Data on crystals that contain titanium: bulk modulus and net spin moment per atom

Listed here are 7 crystals that contain titanium together with their bulk modulus and net spin moment per atom, which were computed with r2SCAN using the unnamed plane-wave code.

```
crystal	structure	bulk modulus (GPa)	net moment per atom (μB)
Sr2TiFeO6	Fm-3m	178.5	0.40
TiAl10W	P312	120.1	0.10
HfTiNi2O6	R3	187.8	0.40
Ti2CoW	P4/mmm	176.7	0.08
TiMnF6	R-3	14.4	0.62
TiMnCo4Sn2	P4/mmm	172.2	0.88
TiAlAg2	P4/mmm	114.8	0.31
```

The values give no clear sign that the net spin moment per atom depends on the bulk modulus here. The bulk modulus is highest for HfTiNi2O6, at 187.8 GPa, and lowest for TiMnF6, at 14.4 GPa.